Calculated defect formation energy and maximum shift of a host atom are tabulated for 8 silicon vacancies. Calculations were done with PBEsol in GPAW 26.7.0.

```
crystal     crystal structure                                                                 defect  defect formation energy (eV)  max. shift of a host atom (Å)
Si7Ge5                     Cm                             Si vacancy (site 7 of 7), cell of 23 atoms                           2.8                          0.816
TiSi2GeO8                Immm                                           Si vacancy, cell of 35 atoms                          13.9                          0.346
Si3Ge                      Cm                             Si vacancy (site 7 of 9), cell of 23 atoms                           2.4                          0.335
SiGe                     Imm2                             Si vacancy (site 3 of 5), cell of 31 atoms                           2.8                          0.335
Si7Ge                     R3m                             Si vacancy (site 3 of 7), cell of 31 atoms                           2.4                          0.310
Si5Ge3                   P3m1                             Si vacancy (site 3 of 5), cell of 31 atoms                           2.4                          0.290
W3MoSi6Ge2                 Pm              Si vacancy (next to 2 Ge, 3 Si and 5 W), cell of 23 atoms                           2.7                          0.153
WSi2                   I4/mmm  Si vacancy, −0.5% biaxial strain in the (001) plane, cell of 26 atoms                           2.1                          0.133
```

A tendency is seen: as the maximum shift of a host atom rises, the defect formation energy mostly rises with it. Compare the Si vacancy in Si3Ge (maximum shift of a host atom 0.335 Å, defect formation energy 2.4 eV) with the Si vacancy in W3MoSi6Ge2 (maximum shift of a host atom 0.153 Å, defect formation energy 2.7 eV). The Si vacancy in Si3Ge has the larger maximum shift of a host atom, yet the lower defect formation energy. The Si vacancy in Si7Ge5 has the largest maximum shift of a host atom in the table, at 0.816 Å. The Si vacancy in WSi2 has the smallest, at 0.133 Å.

Defect energies are for neutral defects, with atoms exchanged with the pure elements.